### Values of defect formation energy and maximum shift of a host atom in nickel interstitials in crystals that contain silicon

The table below lists the defect formation energy and maximum shift of a host atom of 8 nickel interstitials in crystals that contain silicon, all calculated with PET-OMat-S in UPET 0.3.1.

| crystal | crystal structure | defect | defect formation energy (eV) | max. shift of a host atom (Å) |
|---|---|---|---|---|
| Co3NiSi8 | I4/mmm | Ni interstitial, cell of 25 atoms | −0.199 | 0.128 |
| NiPdSi2 | P2_1/m | Ni interstitial, cell of 33 atoms | −0.072 | 0.215 |
| VNiSi | half-Heusler | Ni interstitial, cell of 25 atoms | 0.177 | 0.092 |
| CoNiSi4 | R-3m | Ni interstitial, cell of 25 atoms | 0.267 | 0.092 |
| CoNi2Si6 | Immm | Ni interstitial, cell of 37 atoms | 0.359 | 0.115 |
| Ni2PtIrSi4 | Pm | Ni interstitial, cell of 33 atoms | 0.375 | 0.231 |
| CoNi3Si8 | Pm-3m | Ni interstitial, cell of 25 atoms | 0.430 | 0.073 |
| BaSi2 | CdI2 type | Ni interstitial, cell of 55 atoms | 0.913 | 0.689 |

The defect formation energy and the maximum shift of a host atom vary largely independently of each other across the table. The mean maximum shift of a host atom is 0.102 Å among the 4 entries that contain cobalt and 0.307 Å among those that do not. All defects are neutral, and their energies refer to atoms exchanged with the pure elements.